Below are 7 films that contain arsenic with their minimum direct gap and ionisation energy. The values come from calculations with PBE+D3(BJ), run in PySCF. All calculations start from structures relaxed with PBE.

| crystal | crystal structure | film | minimum direct gap (eV) | ionisation energy (eV) |
|---|---|---|---|---|
| In2SbAs(100) | Pmn2_1 | 6.8 Å | 0.430 | 4.687 |
| Al3SbAs2(010) | Imm2 | 18.8 Å | 1.196 | 4.896 |
| Al5SbAs3P(010) | Imm2 | 4.1 Å | 1.456 | 4.989 |
| Al5As4P(11-20) | R3m | 8.0 Å | 1.480 | 5.526 |
| Al2GaAsP2(11-20) | P3m1 | 7.9 Å | 1.492 | 5.584 |
| Al6As5P(010) | Cm | 12.1 Å | 1.588 | 5.264 |
| AlAs(10-10) | wurtzite | 7.0 Å | 1.815 | 5.300 |

Most pairs of crystals follow one pattern. The one with the higher ionisation energy also has the larger minimum direct gap. Al5As4P(11-20) and Al6As5P(010) go against this. The ionisation energy of Al5As4P(11-20) is higher, 5.526 eV against 5.264 eV. Yet its minimum direct gap is smaller, 1.480 eV against 1.588 eV. Al2GaAsP2(11-20) has the highest ionisation energy in the table, 5.584 eV. In2SbAs(100) has the lowest ionisation energy, 4.687 eV.